### Table of crystals that contain zinc with density, Young's modulus, elastic constant C12 and elastic constant C11

Each row of the table is one of 11 crystals that contain zinc. The columns give the density, Young's modulus, elastic constant C12 and elastic constant C11. These are results of SevenNet-0 calculations in SevenNet 0.13.0.

| crystal | density (g/cm³) | Young's modulus (GPa) | C12 (GPa) | C11 (GPa) |
|---|---|---|---|---|
| Ca3ZnS4 (Pm-3m) | 3.0 | 82 | 38 | 116 |
| Mg3ZnSi2O8 (R-3m) | 3.9 | 250 | 113 | 310 |
| MgZn5Se3S3 (P3m1) | 4.2 | 64 | 46 | 93 |
| Zn2SeS (R3m) | 4.6 | 68 | 47 | 104 |
| Zn3TeS2 (R3) | 4.6 | 51 | 47 | 83 |
| ZnSiN2 (R3m) | 4.7 | 202 | 115 | 294 |
| ZnAgAsO4 (I-4) | 4.8 | 45 | 49 | 77 |
| Li2Zn3Te4 (P-43m) | 4.8 | 35 | 26 | 45 |
| ZnCd3Se4 (P-43m) | 5.3 | 37 | 41 | 57 |
| Zn3CdTe4 (P-43m) | 5.5 | 38 | 35 | 53 |
| ZnIn4HgO8 (F-43m) | 7.2 | 109 | 107 | 163 |

The highest Young's modulus in the table belongs to Mg3ZnSi2O8, at 250 GPa. The lowest belongs to Li2Zn3Te4, at 35 GPa. The elastic constant C11 and the Young's modulus tend to rise together. There may be exceptions.

Compare ZnCd3Se4 with Zn3CdTe4. ZnCd3Se4 has an elastic constant C11 of 57 GPa, Zn3CdTe4 one of 53 GPa. Still, ZnCd3Se4 has a lower Young's modulus, with 37 GPa against 38 GPa. Split the table into two groups. The 3 crystals that contain tellurium have a mean Young's modulus of 41 GPa. The rest have a mean of 107 GPa.